The following table collects calculated mean nearest-neighbour distance and maximum zone-centre phonon frequency without LO shift for 10 crystals that contain mercury. We obtain them with PW91 in SIESTA.

```
crystal     structure  mean nearest-neighbour distance (Å)  max. phonon at Γ, no LO shift (cm⁻¹)
HgCdTe2          P3m1                               2.8463                                145.21
HgTe           P3_121                               2.7839                                158.62
HgSnS2         P4/mmm                               2.8276                                194.99
CdHgSeS          P3m1                               2.6302                                243.33
Cd2Hg2Te3S         Pm                               2.7287                                248.09
CdHgTeS          P3m1                               2.6520                                248.77
Hg2SeS           P3m1                               2.6052                                259.86
LiHg        CsCl type                               2.8239                                307.86
ZnHgS2           P3m1                               2.4095                                329.55
MgHg2N2         P-3m1                               2.3264                                385.81
```

In most cases, a crystal with a higher maximum zone-centre phonon frequency without LO shift shows a smaller mean nearest-neighbour distance. The tendency does not hold for LiHg and CdHgSeS. Although LiHg has a higher maximum zone-centre phonon frequency without LO shift (307.86 cm⁻¹ against 243.33 cm⁻¹), its mean nearest-neighbour distance is larger than that of CdHgSeS (2.8239 Å against 2.6302 Å). The smallest mean nearest-neighbour distance belongs to MgHg2N2 (2.3264 Å), the largest mean nearest-neighbour distance to HgCdTe2 (2.8463 Å).